The density of states near the Fermi level and lattice parameter c of crystals of space group P-3m1 that contain antimony from calculation

Below are the density of states near the Fermi level and lattice parameter c of 8 crystals of space group P-3m1 that contain antimony, obtained from r2SCAN+SOC calculations in the unnamed plane-wave code.

| crystal | DOS within 0.2 eV of the Fermi level (states/eV per atom) | c (Å) |
|---|---|---|
| Ti3SbO2 | 0.8 | 9.358 |
| Sc3Sb2S | 0.3 | 9.907 |
| Lu3Sb2S | 0.2 | 10.086 |
| In2AuSb3 | 0.5 | 10.232 |
| AlIn2Sb3 | 0.5 | 10.300 |
| Y3Sb2S | 0.3 | 10.359 |
| La3Sb2S | 0.4 | 10.934 |
| In2BSb3 | 0.4 | 14.420 |

In2BSb3 has the largest lattice parameter c in the table, at 14.420 Å, and Ti3SbO2 the smallest, at 9.358 Å. No consistent trend links the density of states near the Fermi level to the lattice parameter c here. Although the lattice parameter c is almost equal for the two crystals (10.086 Å for Lu3Sb2S, 10.232 Å for In2AuSb3), they differ clearly in density of states near the Fermi level (0.2 states/eV per atom against 0.5 states/eV per atom). Of the crystals listed, 3 contain indium. Their lattice parameter c averages 11.651 Å, that of the others 10.129 Å. Moving down the group gives a steady rise in lattice parameter c: Sc3Sb2S 9.907 Å, Y3Sb2S 10.359 Å, La3Sb2S 10.934 Å.